# Survey of crystals of three elements: volume per atom and density

Calculations with LDA in SIESTA 5.4.2 give the volume per atom and density of the 15 crystals of three elements listed below. Unlike the other columns, the mean atomic mass comes from the chemical formula, not from the calculations.

| crystal | volume per atom (Å³) | density (g/cm³) | mean atomic mass (u) |
|---|---|---|---|
| AlPtMo6 (Pm-3) | 14.92 | 11.1 | 99.7 |
| TiPtGe (half-Heusler) | 17.02 | 10.3 | 105.2 |
| AgBiO2 (P6_3/mmc) | 17.90 | 8.1 | 87.2 |
| NbPtSe4 (P2_1/m) | 20.66 | 8.1 | 100.6 |
| ScTaO4 (P2/c) | 11.24 | 7.1 | 48.3 |
| GaIn2As3 (P-3m1) | 21.21 | 6.8 | 87.4 |
| MgCdTe2 (P-3m1) | 26.19 | 6.2 | 98.0 |
| MnNiO3 (R-3) | 8.69 | 6.2 | 32.3 |
| Mg2CdAg (Heusler) | 18.14 | 6.2 | 67.2 |
| CdPbS2 (P3m1) | 28.57 | 5.6 | 95.9 |
| CaMnO3 (Pnma) | 9.91 | 4.8 | 28.6 |
| AgGaS2 (P-6m2) | 21.70 | 4.6 | 60.4 |
| LiSn2B4 (Amm2) | 15.33 | 4.5 | 41.1 |
| Sc3AlN4 (C2/m) | 10.28 | 4.4 | 27.2 |
| KNbS3 (cubic perovskite) | 21.98 | 3.4 | 45.6 |

Of all entries, AlPtMo6 shows the highest density and KNbS3 the lowest density. Crystals with a higher mean atomic mass mostly have a higher density as well. CdPbS2 and ScTaO4 go against the tendency. With 95.9 u against 48.3 u, the mean atomic mass of CdPbS2 is higher, while its density, 5.6 g/cm³, is lower than that of ScTaO4, 7.1 g/cm³. CdPbS2 is less dense than ScTaO4 although its atoms are heavier. The reason is volume: each atom of CdPbS2 takes up 28.57 Å³, against 11.24 Å³ for ScTaO4. Density is mean atomic mass over volume per atom, so the extra room outweighs the extra mass. AgGaS2 and MnNiO3 also break the trend. The mean atomic mass of AgGaS2 is higher (60.4 u vs. 32.3 u), but its density is lower (4.6 g/cm³ vs. 6.2 g/cm³). Volume per atom: 21.70 Å³ for AgGaS2, 8.69 Å³ for MnNiO3. This explains why AgGaS2 is less dense than MnNiO3 even with the heavier atoms, because density is mass per atom divided by volume per atom. With almost equal mean atomic masses (99.7 u and 98.0 u), AlPtMo6 and MgCdTe2 still differ clearly in density, at 11.1 g/cm³ and 6.2 g/cm³. Among the 3 crystals that contain platinum, the mean density is 9.8 g/cm³. The other crystals give a mean of 5.7 g/cm³.